We calculated mean nearest-neighbour distance and surface energy for 13 films that contain nickel. The method was PET-OMat-S, and the program was UPET.

| crystal | crystal structure | film | mean nearest-neighbour distance (Å) | surface energy (J/m²) |
|---|---|---|---|---|
| Ni3Mo2P(10-10) | P6_3/mmc | 4.1 Å | 2.328 | 2.3 |
| KNi2S2(101) | I4/mmm | 3.7 Å | 2.330 | 0.2 |
| FeNiB2(010) | Amm2 | 7.1 Å | 1.931 | 2.9 |
| FeNi(110) | P4/mmm | 8.8 Å | 2.481 | 2.5 |
| Ni2SeS(11-20) | P-6m2 | 7.1 Å | 2.259 | 0.2 |
| NiSiGe(110) | half-Heusler | 7.8 Å | 2.372 | 0.9 |
| Fe3NiP2(100) | Pmn2_1 | 3.5 Å | 2.274 | 1.8 |
| AlNi(001) | P2_13 | 6.9 Å | 2.394 | 1.8 |
| Ni2B(101) | I4/mcm | 4.8 Å | 2.034 | 2.3 |
| NiMoP2(10-10) | P6_3/mmc | 11.6 Å | 2.315 | 1.4 |
| AlNiCu(110) | half-Heusler | 7.9 Å | 2.366 | 1.3 |
| TiNi3(0001) | P6_3/mmc | 6.2 Å | 2.504 | 2.1 |
| BaCoNiAs2(100) | I-4m2 | 6.1 Å | 2.494 | 0.7 |

The mean surface energy is 2.4 J/m² among the 3 crystals that contain iron. It is 1.3 J/m² among the others. No clear pattern links the surface energy to the mean nearest-neighbour distance in this set.